### On the density of states near the Fermi level, degree of spin polarisation near the Fermi level and maximum atomic spin moment of crystals that contain iron

The following table holds calculated density of states near the Fermi level, degree of spin polarisation near the Fermi level and maximum atomic spin moment for 7 crystals that contain iron. The calculations used PW91 and were run in FLEUR. The structures entering these calculations are those obtained earlier by relaxation with PBE. Only the mean atomic mass comes from the formula. It is not an outcome of the calculations.

```
crystal         DOS within 0.2 eV of the Fermi level (states/eV per atom)  degree of spin polarisation (%)  mean atomic mass (u)  max. spin moment of an atom (μB)
FeSi (P6/mmm)                                                         0.7                            61.64                    42                               1.2
FeCoB (Fmmm)                                                          0.8                            23.83                    42                               1.9
FeGe (P6/mmm)                                                         0.8                            49.93                    64                               1.4
FeSn (P6/mmm)                                                         0.8                            16.77                    87                               2.0
Fe3Co5 (Pmm2)                                                         0.9                            59.20                    58                               2.6
FeCo3 (P4/mmm)                                                        1.1                            66.89                    58                               2.6
Fe5Mo3 (Im-3m)                                                        1.1                            40.91                    71                               2.4
```

For FeSi 1.2 μB, FeGe 1.4 μB, FeSn 2.0 μB, the maximum atomic spin moment increases each time the changing element is replaced by the one below it in the group. On the whole, a higher density of states near the Fermi level goes with a larger maximum atomic spin moment.

Compare Fe5Mo3 and Fe3Co5: the first has the higher density of states near the Fermi level, 1.1 states/eV per atom against 0.9 states/eV per atom, but its maximum atomic spin moment is smaller, 2.4 μB against 2.6 μB. Taking the 3 crystals that contain cobalt as a group, their mean maximum atomic spin moment is 2.4 μB, against 1.8 μB for all others.